# Band gap and effective electron mass of crystals of three elements

The table lists 8 crystals of three elements together with their band gap and effective electron mass, as calculated with PBEsol in SIESTA 5.4.2. Before these calculations, we relaxed all structures with PBE. The mean atomic mass is given by the formula of each crystal and is not an output of the calculations.

| crystal | structure | mean atomic mass (u) | band gap (eV) | electron mass (mₑ) |
|---|---|---|---|---|
| ZnSnO3 | C2/m | 46.4 | 0.464 | 0.14 |
| Al3BP4 | Cm | 27.0 | 0.790 | 0.32 |
| KAsO2 | R-3m | 36.5 | 0.411 | 0.35 |
| Sc5InN6 | R32 | 35.3 | 1.075 | 0.52 |
| ZrTi3O8 | P-4m2 | 30.2 | 2.023 | 0.64 |
| SiCO4 | C222_1 | 17.3 | 6.376 | 0.74 |
| ZnWO4 | P2/c | 52.2 | 2.752 | 1.27 |
| TiSiO4 | R-3m | 23.3 | 3.748 | 3.07 |

The band gap ranges from 0.411 eV for KAsO2 up to 6.376 eV for SiCO4. On the whole, the band gap follows the effective electron mass upward, although some crystals may not fit the trend. Compare KAsO2 with ZnSnO3. The effective electron mass is larger for KAsO2 (0.35 mₑ against 0.14 mₑ), but the band gap of KAsO2 is smaller (0.411 eV against 0.464 eV).